What follows is a table of lattice parameter c and mean nearest-neighbour distance for 8 crystals of space group Cc that contain nitrogen, computed with PBEsol in GPAW.

```
crystal   c (Å)  mean nearest-neighbour distance (Å)
VMnPN      5.25                               1.9893
Ge2PNO     5.62                               1.9140
Ge2N2O     5.93                               1.8139
HfSiGeN4   5.67                               1.8043
Ge2SiN4    5.81                               1.7888
HfSi2N4    5.70                               1.7672
ZrSiN2O    5.36                               1.7345
SiGeN2O    5.00                               1.7076
```

Of the crystals in the table, Ge2N2O has the largest lattice parameter c (5.93 Å) and SiGeN2O the smallest lattice parameter c (5.00 Å). I could not find any clear connection between the mean nearest-neighbour distance and the lattice parameter c in these crystals.